**Crystals that contain arsenic: band gaps**

We calculated band gaps for 9 crystals that contain arsenic. The method was HSEsol. The program was VASP. The results are listed below. The structures used here come from an earlier relaxation with r2SCAN. The mean atomic mass follows directly from the formula of each crystal.

```
crystal            band gap (eV)  mean atomic mass (u)
In2SbAs (R3m)               0.00                 106.6
Ga3In4Sb4As3 (Cm)           0.30                  98.6
In2AsP (P3m1)               0.73                  83.9
GaAs (wurtzite)             1.25                  72.3
Ga2AsP (R3m)                1.81                  61.3
Ga2AsP (P3m1)               1.55                  61.3
NaZnAs (P4/nmm)             1.16                  54.4
MgSiAs2 (I-42d)             1.77                  50.6
Al2AsP (P3m1)               2.26                  40.0
```

The band gap ranges from 0.00 eV for In2SbAs to 2.26 eV for Al2AsP. Crystals with a higher mean atomic mass mostly have a smaller band gap. Ga2AsP (R3m) and NaZnAs run against this tendency. The mean atomic mass of Ga2AsP (R3m) is higher, at 61.3 u against 54.4 u. Yet its band gap is larger, at 1.81 eV against 1.16 eV. For the 3 crystals that contain indium, the band gap averages 0.34 eV. For all others it averages 1.63 eV. The series Al2AsP 2.26 eV, Ga2AsP (P3m1) 1.55 eV, In2AsP 0.73 eV replaces one element by the next one down its group. Each step lowers the band gap.